### Formation energy, Debye temperature, shear modulus and Poisson's ratio of crystals that contain protactinium from calculation

This table gives the formation energy, Debye temperature, shear modulus and Poisson's ratio of 7 crystals that contain protactinium. Every value was computed with PBEsol using the unnamed code.

\begin{tabular}{lrrrr}
\hline
crystal & formation energy (eV/atom) & elastic Debye temperature (K) & shear modulus (GPa) & Poisson's ratio \\
\hline
PaSb2 (P4/nmm) & -0.53 & 238.1 & 45.4 & 0.2887 \\
PaYO4 (I4\_1/amd) & -3.80 & 465.7 & 89.2 & 0.3135 \\
PaN (rock salt) & -1.75 & 357.9 & 95.4 & 0.3251 \\
PaN (NiAs type) & -1.26 & 294.0 & 63.7 & 0.3594 \\
PaN (wurtzite) & -1.18 & 248.5 & 42.8 & 0.3628 \\
PaPt3 (P6\_3/mmc) & -1.01 & 239.3 & 66.3 & 0.3689 \\
PaInRu2 (Heusler) & -0.33 & 181.3 & 24.9 & 0.4373 \\
\hline
\end{tabular}

Every crystal's rank in Debye temperature mirrors its rank in formation energy: first becomes last. At -0.33 eV/atom, the formation energy of PaInRu2 is the highest listed. PaYO4 sits at the other end with -3.80 eV/atom.